The net spin moment per atom and volume per atom of crystals of space group Cmmm that contain boron

Calculations with PBE+U in VASP 6.6.1 provide the net spin moment per atom and volume per atom of the 9 crystals of space group Cmmm that contain boron gathered in the table below.

```
crystal	net moment per atom (μB)	volume per atom (Å³)
GdAlB4	0.00	10.4
GdGaB4	0.00	10.8
Gd3Mn4Co7B4	0.44	12.5
Gd3Ni11Pd2B2	1.15	13.6
Gd2Ni2RuB6	1.28	11.1
Gd4Ni13B4	1.34	13.6
Eu4LuMo2B7	2.02	18.0
Gd5Re2B2C5	2.53	15.3
Gd5V2B7	2.71	16.8
```

- Comparing the net spin moment per atom with the volume per atom, one finds that the two mostly rise together, a larger net spin moment per atom going with a larger volume per atom in most of the table.
- Compare Gd2Ni2RuB6 and Gd3Mn4Co7B4. Although the net spin moment per atom of Gd2Ni2RuB6 is larger (1.28 μB against 0.44 μB), its volume per atom (11.1 Å³) is smaller than the 12.5 Å³ of Gd3Mn4Co7B4.
- Of the crystals listed, Eu4LuMo2B7 has the largest volume per atom, 18.0 Å³, and GdAlB4 the smallest, at 10.4 Å³.